## Calculated substitution energy and change in volume per atom for germanium-doped crystals that contain oxygen

The values of substitution energy and change in volume per atom below were calculated, not measured. They cover 8 germanium-doped crystals that contain oxygen and were obtained with PET-OMat-S in UPET 0.3.1.

```
crystal    crystal structure                      defect  substitution energy (eV)  change in volume (%)
Ta2O5                   C2/c  Ge-doped, cell of 28 atoms                      6.66                -1.489
AlGaO3                    Cm  Ge-doped, cell of 30 atoms                      4.74                 0.508
Al2O3                    R3m  Ge-doped, cell of 35 atoms                      5.50                 0.467
Sc2AlGaO6                 R3  Ge-doped, cell of 40 atoms                      1.37                -0.475
BaZrP2O8               P-3m1  Ge-doped, cell of 36 atoms                      4.38                 0.845
Sr4As2O               I4/mmm  Ge-doped, cell of 35 atoms                      1.98                 0.748
Ag3AsO4                P-43n  Ge-doped, cell of 32 atoms                     -0.27                -1.171
Ca2In2O5                Ima2  Ge-doped, cell of 36 atoms                     -0.21                -0.775
```

No clear pattern links the substitution energy to the change in volume per atom in this set. The change in volume per atom ranges from -1.489 % for Ge-doped Ta2O5 to 0.845 % for Ge-doped BaZrP2O8. Each defect is neutral. Its energy is given for atoms exchanged with the pure elements.